Density of states near the Fermi level, volume per atom and longitudinal speed of sound of crystals that contain niobium

The data set covers 8 crystals that contain niobium. For each of them it gives the density of states near the Fermi level, volume per atom and longitudinal speed of sound, calculated with r2SCAN using the unnamed plane-wave code.

\begin{tabular}{lrrr}
\hline
crystal & DOS within 0.2 eV of the Fermi level (states/eV per atom) & volume per atom (Å³) & longitudinal speed of sound (km/s) \\
\hline
TaNb6 (I4/mmm) & 1.473 & 18.0 & 4.76 \\
Nb2Mo (P-3m1) & 0.872 & 17.1 & 5.48 \\
NbAl5Ir2 (I4/mmm) & 0.105 & 14.9 & 6.08 \\
HfTaNb2C4 (P4/mmm) & 0.298 & 11.5 & 7.41 \\
Zr2TaNbN4 (P-6m2) & 0.371 & 11.3 & 7.46 \\
TaNbC2 (P4/nmm) & 0.333 & 11.2 & 7.46 \\
Nb2Si2C3 (I4/mmm) & 0.471 & 11.4 & 7.62 \\
TaNbN2 (Imm2) & 0.040 & 10.8 & 7.70 \\
\hline
\end{tabular}

At the top end of the longitudinal speed of sound range stands TaNbN2 with 7.70 km/s. The bottom end is TaNb6 with 4.76 km/s. Crystals with a higher longitudinal speed of sound mostly have a smaller volume per atom, though not every pair follows this. Against this tendency, Nb2Si2C3 has a higher longitudinal speed of sound than TaNbC2 (7.62 km/s against 7.46 km/s) but a larger volume per atom (11.4 Å³ against 11.2 Å³). Of the entries, 3 contain carbon. Their mean longitudinal speed of sound is 7.50 km/s, while the remaining crystals average 6.30 km/s.